The table lists the elastic constant C11, transverse speed of sound and formation energy of 11 crystals of two elements, as calculated at the PET-OMat-S level with UPET 0.3.1.

| crystal | structure | C11 (GPa) | transverse speed of sound (km/s) | formation energy (eV/atom) |
|---|---|---|---|---|
| InAu | P4/mmm | 72.0 | 0.6 | -0.1322 |
| Mo3Te | Fm-3m | 209.3 | 1.6 | 0.4769 |
| TbBi | rock salt | 126.1 | 1.7 | -0.8642 |
| Ag3Pt | Cu3Au type | 148.0 | 1.7 | -0.0103 |
| Pt3Ru | Cu3Au type | 309.4 | 2.1 | 0.0702 |
| MgSe | zinc blende | 57.5 | 2.2 | -1.2513 |
| Nb3Sb | Pm-3n | 237.0 | 2.4 | -0.2559 |
| Co3Cu | R-3m | 321.2 | 3.0 | 0.0690 |
| FeRu | CsCl type | 243.8 | 3.0 | 0.1733 |
| NiRu2 | CdI2 type | 461.8 | 3.4 | 0.1494 |
| BeS | zinc blende | 155.8 | 5.3 | -1.0826 |

Crystals with a higher elastic constant C11 tend to have a higher formation energy as well. Not every pair fits. For Co3Cu the elastic constant C11 is 321.2 GPa and the formation energy is 0.0690 eV/atom. For Mo3Te they are 209.3 GPa and 0.4769 eV/atom. The formation energy of Co3Cu is lower, although its elastic constant C11 is higher. The extremes of the formation energy are given by Mo3Te with 0.4769 eV/atom at the upper end and by MgSe with -1.2513 eV/atom at the lower end.